Listed here are the formation energy, volume per atom and density of 8 crystals of space group Fmm2, as obtained from optB88-vdW calculations run in SIESTA. Unlike the other columns, the mean atomic mass is taken from the formula, not from the calculations.

```
crystal	formation energy (eV/atom)	volume per atom (Å³)	mean atomic mass (u)	density (g/cm³)
BN	-1.61	8.89	12.41	2.319
Cs2AgAuBr3Cl3	-1.46	30.46	91.67	4.998
AlB2N3	-1.39	10.11	15.10	2.480
Rb2Pt3Se2S2	-0.82	25.72	108.69	7.019
Si3Ge	0.13	22.92	39.22	2.842
Si3Sn	0.21	25.82	50.74	3.263
Si3C	0.25	16.07	24.07	2.486
Si3Pb	0.38	27.05	72.86	4.472
```

There is a tendency for the volume per atom to be larger when the mean atomic mass is higher. The tendency does not hold for Rb2Pt3Se2S2 and Si3Pb. With 108.69 u against 72.86 u, Rb2Pt3Se2S2 has the higher mean atomic mass, but with 25.72 Å³ against 27.05 Å³, its volume per atom is smaller. The series Si3Ge 22.92 Å³, Si3Sn 25.82 Å³, Si3Pb 27.05 Å³ replaces one element by the next heavier member of its group each time. The volume per atom grows with every replacement.